**On the density of states near the Fermi level and lattice parameter a of crystals with the wurtzite structure**

We consider here 8 crystals with the wurtzite structure, whose density of states near the Fermi level and lattice parameter a were computed with PBE in VASP and are listed in the table that follows. It should be borne in mind that the mean atomic mass follows from the formula rather than from the calculations.

```
crystal  DOS within 0.2 eV of the Fermi level (states/eV per atom)   a (Å)  mean atomic mass (u)
NbN                                                          0.300  3.1870                    53
CuSe                                                         0.799  3.8050                    71
PdS                                                          0.912  3.6218                    69
PdSe                                                         0.922  3.8209                    93
FeSe                                                         1.910  3.9009                    67
TaN                                                          0.213  3.1529                    97
VN                                                           0.506  3.0089                    32
TaAs                                                         0.771  3.3319                   128
```

The density of states near the Fermi level ranges from 0.213 states/eV per atom for TaN to 1.910 states/eV per atom for FeSe. There is a general tendency for the density of states near the Fermi level to be higher in those crystals whose lattice parameter a is larger.

The tendency does not hold for NbN and VN. Although the lattice parameter a of NbN is larger (3.1870 Å as against 3.0089 Å), its density of states near the Fermi level of 0.300 states/eV per atom is lower than the 0.506 states/eV per atom of VN. A mean density of states near the Fermi level of 0.340 states/eV per atom is found for the 3 crystals that contain nitrogen, and one of 1.063 states/eV per atom for the remaining crystals. In the series VN 0.506 states/eV per atom, NbN 0.300 states/eV per atom, TaN 0.213 states/eV per atom, only one element changes, moving down a group of the periodic table, and the density of states near the Fermi level falls at each step.